For 6 point defects in crystals that contain fluorine, the table gives the maximum atomic spin moment and maximum gap near the Fermi level as calculated with rSCAN. The calculations were run in VASP 6.6.1. The calculations start from structures that were relaxed earlier with PBE.

| crystal | crystal structure | defect | max. spin moment of an atom (μB) | max. gap near the Fermi level (eV) |
|---|---|---|---|---|
| CaF2 | Pnma | Bi-doped, cell of 24 atoms | 0.614 | 4.1 |
| NaBiF4 | R-3m | Se-doped, cell of 24 atoms | 0.534 | 3.3 |
| Na3HfF8 | Cmcm | H interstitial, cell of 25 atoms | 0.459 | 5.4 |
| BaLiGaF6 | P312 | H interstitial, cell of 28 atoms | 0.379 | 3.8 |
| CsBe2BO3F2 | R32 | Be vacancy, cell of 35 atoms | 0.357 | 5.8 |
| CaSnF6 | R-3 | Ga-doped, cell of 32 atoms | 0.148 | 5.9 |

The largest maximum gap near the Fermi level in the table belongs to Ga-doped CaSnF6 (5.9 eV), and the smallest to Se-doped NaBiF4 (3.3 eV). Across most of the table, the crystals with a larger maximum gap near the Fermi level are the ones with a smaller maximum atomic spin moment.

This does not hold for Bi-doped CaF2 and Se-doped NaBiF4. Although Bi-doped CaF2 has the larger maximum gap near the Fermi level of the two (4.1 eV against 3.3 eV), its maximum atomic spin moment is larger, at 0.614 μB against 0.534 μB. For the Be vacancy in CsBe2BO3F2 the maximum gap near the Fermi level is 5.8 eV, and for Ga-doped CaSnF6 it is 5.9 eV, which is almost the same. The maximum atomic spin moment, on the other hand, is 0.357 μB for the Be vacancy in CsBe2BO3F2 and 0.148 μB for Ga-doped CaSnF6.